### Band gaps for a set of crystals that contain indium

The band gaps listed here for 13 crystals that contain indium are calculated values. We obtained them with HSEsol in VASP. The crystal structures were relaxed beforehand with a different method, PBE. Keep in mind that the mean atomic mass is fixed by the formula alone and is not a calculated result.

```
crystal	structure	band gap (eV)	mean atomic mass (u)
HfIn2GeO7	Cm	3.886	54
KLaTaInO6	P4mm	2.961	57
ScInN2	P3m1	2.298	47
YSc2InN4	I-4m2	1.759	44
GaInCu2O4	P-3m1	1.624	47
Sc3InN4	P4/mmm	1.326	38
NaCaIn3P4	P-43m	1.071	59
ZnIn6SiN8	P3m1	0.810	56
AgInTe2	I-42d	0.687	119
Ga3InAs4	P-43m	0.563	78
GaInAs2	P-4m2	0.279	84
GaIn2Sb2P	P3m1	0.000	96
In2AsN	P-4m2	0.000	80
```

The mean band gap is 2.824 eV among the 3 crystals that contain oxygen and 0.879 eV among the others. As a rule, the mean atomic mass is lower where the band gap is larger. This is a tendency, not a strict law. HfIn2GeO7 and Sc3InN4 are an example where the tendency fails: the band gap of HfIn2GeO7 is larger (3.886 eV against 1.326 eV), and still its mean atomic mass, 54 u, is higher than the 38 u found for Sc3InN4. Some of the crystals listed exist only on paper. Calculations like these do not show which of them can be made.